This table holds calculated minimum direct gaps for 12 crystals of space group C2/m that contain oxygen. The method was PBE, run in GPAW. The calculations used structures already relaxed with a different method, PBEsol. Unlike the other values, the mean atomic mass is simply worked out from the formula.

| crystal | minimum direct gap (eV) | mean atomic mass (u) |
|---|---|---|
| Ge2OF5 | 3.8 | 32.03 |
| WPb2O5 | 3.1 | 84.78 |
| Nb2O5 | 2.9 | 37.97 |
| Hf4SnO10 | 2.8 | 66.18 |
| Rb3GaO3 | 2.7 | 53.45 |
| TaNO | 2.5 | 70.32 |
| MgZnO2 | 2.4 | 30.42 |
| Cd2As2O7 | 2.0 | 44.24 |
| Ca2HfPtO6 | 1.6 | 54.97 |
| Zn2Sn3O8 | 1.5 | 47.30 |
| InSbOF5 | 1.1 | 43.45 |
| ZnSnO3 | 0.8 | 46.42 |

The minimum direct gap ranges from 0.8 eV for ZnSnO3 to 3.8 eV for Ge2OF5. These crystals show no clear relation between minimum direct gap and mean atomic mass.